## Mean nearest-neighbour distance and elastic constant C33 for crystals that contain arsenic

For 16 crystals that contain arsenic I ran LDA calculations in SIESTA. The table shows the resulting mean nearest-neighbour distance and elastic constant C33. The mean atomic mass column comes straight from the chemical formula, not from the calculations.

\begin{tabular}{lrrrr}
\hline
crystal & structure & mean nearest-neighbour distance (Å) & mean atomic mass (u) & C33 (GPa) \\
\hline
BAs & P-6m2 & 1.9460 & 42.87 & 25.52 \\
SiPbSbAs & R3m & 2.5086 & 107.99 & 32.25 \\
Mg2AsBr & R3m & 2.5551 & 50.86 & 33.51 \\
CaAs2C & R-3m & 2.0645 & 50.48 & 78.63 \\
Na2MgZnAs2 & P-4m2 & 2.7160 & 47.58 & 79.26 \\
AlIn2As3 & I-4m2 & 2.5423 & 80.23 & 91.08 \\
Al2CuAsTe2 & I-4m2 & 2.4948 & 74.61 & 93.93 \\
AlInAs2 & P-4m2 & 2.5023 & 72.91 & 95.19 \\
InCdAsTe & R3m & 2.6322 & 107.44 & 96.68 \\
Mg3As2 & P-3m1 & 2.6542 & 44.55 & 97.03 \\
Mg4AsCl5 & P-62m & 2.4828 & 34.94 & 110.77 \\
In2AsP & R3m & 2.5599 & 83.88 & 118.69 \\
YAlAs2 & P4/mmm & 2.7593 & 66.43 & 166.16 \\
Ga3AsN2 & I-4m2 & 2.0574 & 52.02 & 169.30 \\
NbAs & I4\_1md & 2.5999 & 83.91 & 242.92 \\
AlBAsN & R3m & 1.7830 & 31.68 & 364.67 \\
\hline
\end{tabular}

AlBAsN has the highest elastic constant C33 in the table at 364.67 GPa, and BAs has the lowest elastic constant C33 at 25.52 GPa. For these entries the elastic constant C33 and the mean nearest-neighbour distance look unrelated, at least without a clear trend one way or the other. With an elastic constant C33 of 166.16 GPa for YAlAs2 and 169.30 GPa for Ga3AsN2, the two are close, yet the mean nearest-neighbour distance comes out at 2.7593 Å and 2.0574 Å.